Computed formation energy, lattice parameter c and mean nearest-neighbour distance for a set of crystals of the CdI2 type

I calculated the formation energy, lattice parameter c and mean nearest-neighbour distance of 9 crystals of the CdI2 type with MACE-MPA-0, using MACE 0.3.16, and the values are collected below.

\begin{tabular}{lrrr}
\hline
crystal & formation energy (eV/atom) & c (Å) & mean nearest-neighbour distance (Å) \\
\hline
Ti2O & -1.89 & 4.808 & 2.15 \\
Zr2N & -1.24 & 5.226 & 2.28 \\
Al2Ni & -0.31 & 5.982 & 2.46 \\
Co2Ni & 0.01 & 6.115 & 2.46 \\
Co2Pd & 0.08 & 6.279 & 2.50 \\
Co2Pt & 0.01 & 6.330 & 2.51 \\
Cu2Pt & -0.10 & 6.385 & 2.59 \\
Al2Si & 0.16 & 6.648 & 2.73 \\
Pd2Pt & -0.02 & 6.889 & 2.79 \\
\hline
\end{tabular}

Most crystals with a larger mean nearest-neighbour distance also have a larger lattice parameter c. At the top of the range in lattice parameter c is Pd2Pt with 6.889 Å, at the bottom Ti2O with 4.808 Å. Split by whether they contain platinum, the crystals give mean lattice parameters c of 6.535 Å (the 3 that do) and 5.843 Å (the rest).